Crystals of three elements: formation energy, Debye temperature and maximum zone-centre phonon frequency without LO shift

This table gives formation energy, Debye temperature and maximum zone-centre phonon frequency without LO shift for 8 crystals of three elements. Calculations done in UPET at the PET-OMat-S level.

| crystal | formation energy (eV/atom) | elastic Debye temperature (K) | max. phonon at Γ, no LO shift (cm⁻¹) |
|---|---|---|---|
| Zr3Hf2N5 (C2/m) | -1.8218 | 533.91 | 502.3 |
| ZnCuS2 (C2/m) | -0.2883 | 272.78 | 319.4 |
| NiReP (Pnma) | -0.2633 | 416.44 | 432.2 |
| Mn6GaGe (P4/mmm) | -0.1011 | 397.46 | 292.0 |
| Co3Ni2Ru (Pmmm) | 0.0833 | 462.91 | 247.1 |
| Mg2PtSn (P6_3/mmc) | -0.5536 | 261.56 | 300.2 |
| Mn2Fe2Co (C2/m) | 0.0612 | 455.62 | 293.6 |
| SiSn2Pb (R3m) | 0.2227 | 191.79 | 295.0 |

As formation energy goes up, maximum zone-centre phonon frequency without LO shift mostly goes down. A few rows do not fit. Not all pairs follow. For NiReP, formation energy is -0.2633 eV/atom and maximum zone-centre phonon frequency without LO shift is 432.2 cm⁻¹. For Mg2PtSn, formation energy is -0.5536 eV/atom and maximum zone-centre phonon frequency without LO shift is 300.2 cm⁻¹. So the higher formation energy comes with the higher maximum zone-centre phonon frequency without LO shift here. A further exception is SiSn2Pb versus Mn6GaGe. SiSn2Pb has formation energy 0.2227 eV/atom and maximum zone-centre phonon frequency without LO shift 295.0 cm⁻¹. Mn6GaGe has formation energy -0.1011 eV/atom and maximum zone-centre phonon frequency without LO shift 292.0 cm⁻¹. The higher formation energy goes with the higher maximum zone-centre phonon frequency without LO shift here too. Largest value of formation energy is for SiSn2Pb (0.2227 eV/atom). Smallest is for Zr3Hf2N5 (-1.8218 eV/atom).